## Distance to the site's neighbours and change in volume per atom across point defects in crystals that contain silicon

The distance to the site's neighbours and change in volume per atom of 9 point defects in crystals that contain silicon were calculated with PBE in VASP and are gathered in the table that follows.

| crystal | crystal structure | defect | mean distance to neighbours (Å) | change in volume (%) |
|---|---|---|---|---|
| Si2GeN4 | Pm | Ga-doped, cell of 28 atoms | 1.8727 | 0.91 |
| MgZnSiO4 | Imma | Ga-doped, cell of 28 atoms | 1.8832 | 2.64 |
| HfNbSi2O8 | I-4m2 | In-doped, cell of 36 atoms | 1.9645 | 3.27 |
| TaSi3C4 | P3m1 | 4.17% N | 2.0276 | -0.36 |
| Ni7Si4 | P-6m2 | 25% Al | 2.2482 | 2.08 |
| Si13Ge | R3m | 7.69% Ga | 2.4534 | 1.29 |
| SiSn | Pmma | 12.5% Ga | 2.5251 | 0.49 |
| Si4Sn | R-3m | Mg-doped, cell of 30 atoms | 2.6322 | 1.48 |
| Ti4Si7Ge | C2 | 14.3% Ga | 2.7272 | 2.22 |

The distance to the site's neighbours ranges from 1.8727 Å for Ga-doped Si2GeN4 to 2.7272 Å for Ti4Si7Ge with 14.3% Ga. The distance to the site's neighbours and the change in volume per atom show no clear relation in this table. The crystals Ga-doped Si2GeN4 and Ga-doped MgZnSiO4 have nearly the same distance to the site's neighbours, 1.8727 Å and 1.8832 Å, but their change in volume per atom differs clearly, at 0.91 % and 2.64 %.